## Crystals of space group P4_2/mmc that contain arsenic: lattice parameter a and maximum zone-centre phonon frequency without LO shift

Listed below are 7 crystals of space group P4_2/mmc that contain arsenic with their lattice parameter a and maximum zone-centre phonon frequency without LO shift, as obtained from PBEsol calculations in the unnamed plane-wave code.

\begin{tabular}{lrr}
\hline
crystal & a (Å) & max. phonon at Γ, no LO shift (cm⁻¹) \\
\hline
AgPbAs & 4.877 & 283 \\
AgSnAs & 4.898 & 279 \\
KPbAs & 5.687 & 302 \\
SrAgAs & 4.806 & 307 \\
LiPbAs & 4.861 & 531 \\
AgGeAs & 4.894 & 281 \\
CuPbAs & 4.491 & 351 \\
\hline
\end{tabular}

Across the table, the lattice parameter a ranges from 4.491 Å for CuPbAs to 5.687 Å for KPbAs. The table shows a tendency for the lattice parameter a to be smaller in crystals whose maximum zone-centre phonon frequency without LO shift is higher.

An exception is KPbAs: its maximum zone-centre phonon frequency without LO shift is higher than that of AgGeAs (302 cm⁻¹ against 281 cm⁻¹), but its lattice parameter a is larger (5.687 Å against 4.894 Å). In AgGeAs 4.894 Å, AgSnAs 4.898 Å, AgPbAs 4.877 Å, where one element is replaced by members further down its group, the lattice parameter a rises at some steps and falls at others.